Table of band gap, ionisation energy and electron affinity for films that contain nitrogen

Calculations with PW91 in GPAW were carried out for 9 films that contain nitrogen, and the resulting band gap, ionisation energy and electron affinity are collected in the table. Geometries were taken from a previous relaxation with PBEsol.

| crystal | crystal structure | film | band gap (eV) | ionisation energy (eV) | electron affinity (eV) |
|---|---|---|---|---|---|
| TaNO(100) | C2/m | 12.4 Å | 2.241 | 6.9 | 4.69 |
| Si3N4(0001) | P6_3/m | 4.4 Å | 1.306 | 5.9 | 4.58 |
| AlIn5N6(10-10) | P31m | 15.6 Å | 0.575 | 5.4 | 4.81 |
| Ga2PN(100) | Pmn2_1 | 7.0 Å | 1.966 | 5.6 | 3.65 |
| Ga3As2N(100) | Imm2 | 5.6 Å | 0.647 | 5.1 | 4.47 |
| AlBN2(11-20) | P3m1 | 4.3 Å | 1.841 | 5.0 | 3.12 |
| Sc2AlIn2N5(100) | – | 9 Å, Al at the surface | 0.285 | 4.7 | 4.37 |
| ScAlGaN3(110) | I4mm | 4.3 Å | 1.282 | 4.2 | 2.95 |
| ScGaN2(11-20) | P3m1 | 8.4 Å | 1.862 | 4.4 | 2.57 |

Where a crystal has a higher ionisation energy than another, its electron affinity is in most cases larger as well. An exception is found for Si3N4(0001) and AlIn5N6(10-10): Si3N4(0001) has the higher ionisation energy of the two (5.9 eV against 5.4 eV), yet its electron affinity is smaller (4.58 eV against 4.81 eV). The mean electron affinity is 3.30 eV for the 3 crystals that contain scandium and 4.22 eV for all others in the table. The smallest electron affinity is obtained for ScGaN2(11-20) (2.57 eV) and the largest electron affinity for AlIn5N6(10-10) (4.81 eV).